# Results for crystals that contain selenium: bulk modulus and density

The table lists bulk modulus and density for 13 crystals that contain selenium. We compute all values with SevenNet-l3i5 in SevenNet.

| crystal | structure | bulk modulus (GPa) | density (g/cm³) |
|---|---|---|---|
| Cd2SeS | P4/mmm | 67 | 6.23 |
| MgZnAl4Se8 | F-43m | 67 | 4.41 |
| TiNb3Se8 | C2/m | 65 | 5.91 |
| Ga2CuAuSe4 | I-4 | 57 | 6.16 |
| Hg4TeSe3 | Cmmm | 55 | 9.41 |
| AlGaIn2Se6 | P-6m2 | 52 | 5.19 |
| Zn2Hg2Se3S | Pm | 50 | 6.34 |
| Cd4TeSeS2 | Cm | 46 | 5.07 |
| ZnCdTeSe | Pmm2 | 44 | 5.39 |
| Al3GaTe3Se | Immm | 43 | 5.28 |
| Ba2Bi2Se3O2 | C2/m | 29 | 6.45 |
| Au2Se3 | Fdd2 | 26 | 8.47 |
| In2BiSe4 | P4/nnc | 16 | 5.53 |

The bulk modulus and the density vary here without any clear connection.